Here we look at 7 crystals of space group P6_3/mmc. For each one, r2SCAN calculations in VASP 6.6.1 gave the Poisson's ratio and Fermi velocity shown in the table.

```json
[
  {"crystal": "Pd", "Poisson's ratio": 0.435, "mean Fermi velocity (×10⁵ m/s)": 2.363},
  {"crystal": "Ag", "Poisson's ratio": 0.371, "mean Fermi velocity (×10⁵ m/s)": 14.150},
  {"crystal": "Cu", "Poisson's ratio": 0.349, "mean Fermi velocity (×10⁵ m/s)": 10.313},
  {"crystal": "Al", "Poisson's ratio": 0.309, "mean Fermi velocity (×10⁵ m/s)": 13.514},
  {"crystal": "TiN", "Poisson's ratio": 0.306, "mean Fermi velocity (×10⁵ m/s)": 4.976},
  {"crystal": "Rh", "Poisson's ratio": 0.284, "mean Fermi velocity (×10⁵ m/s)": 4.281},
  {"crystal": "Ge", "Poisson's ratio": 0.202, "mean Fermi velocity (×10⁵ m/s)": 13.106}
]
```

There is no clear tendency between Poisson's ratio and Fermi velocity among these crystals. For Al the Poisson's ratio is 0.309 and the Fermi velocity 13.514 ×10⁵ m/s. For TiN these are 0.306 and 4.976 ×10⁵ m/s: nearly the same Poisson's ratio, clearly different Fermi velocity. Among these crystals, Pd has the lowest Fermi velocity (2.363 ×10⁵ m/s) and Ag the highest (14.150 ×10⁵ m/s).